Using VASP 6.6.1 at the r2SCAN+rVV10 level, we computed the effective electron mass and minimum direct gap of 8 crystals that contain zirconium. The table collects these results. Each crystal structure was first relaxed with PBEsol, and the calculations started from these geometries. Unlike the other values, the mean atomic mass needs no calculation beyond the formula.

```
crystal             electron mass (mₑ)  minimum direct gap (eV)  mean atomic mass (u)
ZrSnPb2O6 (P4/mmm)                0.29                    2.878                 72.03
ZrHf3O8 (Amm2)                    0.90                    5.032                 62.89
Zr3HfS8 (P-43m)                   0.45                    1.257                 59.05
Zr2HfO6 (C2)                      0.62                    4.976                 50.77
ZrSO (I-4m2)                      0.22                    1.116                 46.43
ZrHfGe2O8 (I-4m2)                 0.52                    4.976                 45.25
Zr2HfSiO8 (Pmm2)                  0.43                    2.425                 43.08
ZrSiC2 (R3m)                      0.51                    1.269                 35.83
```

Compare the effective electron mass with the minimum direct gap: where one is larger, the other is usually larger too. A counterexample is found in Zr3HfS8 and ZrSnPb2O6: 0.45 mₑ against 0.29 mₑ in effective electron mass, so Zr3HfS8 has the larger effective electron mass, but 1.257 eV against 2.878 eV in minimum direct gap, so its minimum direct gap is smaller. The minimum direct gap is largest for ZrHf3O8, at 5.032 eV, and smallest for ZrSO, at 1.116 eV. If we take only the 5 crystals that contain hafnium, we find a mean minimum direct gap of 3.733 eV, compared with 1.754 eV for all others.